**Crystals of space group R-3: volume per atom and density**

The following 8 crystals of space group R-3 are listed with their volume per atom and density, as calculated with CHGNet 0.3.0 in the program the chgnet package. Unlike the other columns, the mean atomic mass is not calculated but taken from the formula of each crystal.

```
crystal,volume per atom (Å³),mean atomic mass (u),density (g/cm³)
Al2S3,17.71,30.03,2.82
Cr2S3,17.51,40.03,3.80
TlSbO3,17.25,74.83,7.20
La2ScFeO6,12.98,47.46,6.07
Na2NbOsO6,11.92,42.51,5.92
Na2TaOsO6,11.85,51.32,7.19
Na2VOsO6,10.99,38.31,5.79
Al3GaO6,9.66,24.67,4.24
```

Among these crystals, the density is highest for TlSbO3 and lowest for Al2S3, at 7.20 g/cm³ and 2.82 g/cm³ respectively. As a rule, the crystals with the higher mean atomic mass are also those whose density is higher. Al2S3 and Al3GaO6 go against this tendency. The mean atomic mass of Al2S3 is higher (30.03 u against 24.67 u), while its density is lower: 2.82 g/cm³ against 4.24 g/cm³. Although its atoms are heavier, Al2S3 is the less dense of the two because they take up more room, with a volume per atom of 17.71 Å³ against 9.66 Å³ for Al3GaO6. Density is the mean atomic mass divided by the volume per atom, so the extra volume accounts for the result. Along Na2VOsO6 5.79 g/cm³, Na2NbOsO6 5.92 g/cm³, Na2TaOsO6 7.19 g/cm³, one element changes down a single group, and each step brings a larger value of the density. Grouping the table shows a mean density of 6.30 g/cm³ among the 3 crystals that contain osmium and of 4.83 g/cm³ among the remainder.